**Formation energies of crystals that contain mercury**

Below are formation energies for 11 crystals that contain mercury. They come from calculations with PBE, carried out in VASP 6.6.1. The mean atomic mass is fixed by the formula and is not an output of the calculations.

| crystal | mean atomic mass (u) | formation energy (eV/atom) |
|---|---|---|
| Hg4TeSe2S (Pm) | 140 | -0.150 |
| Ni2Hg3Sb3 (Pn-3m) | 136 | 0.383 |
| LiY3Hg2Pd2 (R-3m) | 111 | -0.308 |
| Cu2Hg (CdI2 type) | 109 | 0.259 |
| Zn3HgTe2Se2 (P3m1) | 101 | -0.430 |
| ZnGaHgAs2 (P2/m) | 97 | 0.096 |
| V5Hg3B (P6_3/mcm) | 96 | 0.224 |
| MgHg3S2O2 (P3m1) | 90 | -0.518 |
| NaSc3HgSb2As2 (Cmm2) | 84 | -0.408 |
| Mg3Hg5O8 (Pm) | 75 | -1.084 |
| Cs2HgMoF6 (Fm-3m) | 68 | -2.377 |

Crystals with a higher formation energy tend to have a higher mean atomic mass as well, though not in every case. The tendency does not hold for Cu2Hg and Hg4TeSe2S. Although Cu2Hg has the higher formation energy, 0.259 eV/atom compared with -0.150 eV/atom, its mean atomic mass of 109 u is lower than the 140 u of Hg4TeSe2S. The highest formation energy in the table belongs to Ni2Hg3Sb3 (0.383 eV/atom), the lowest to Cs2HgMoF6 (-2.377 eV/atom).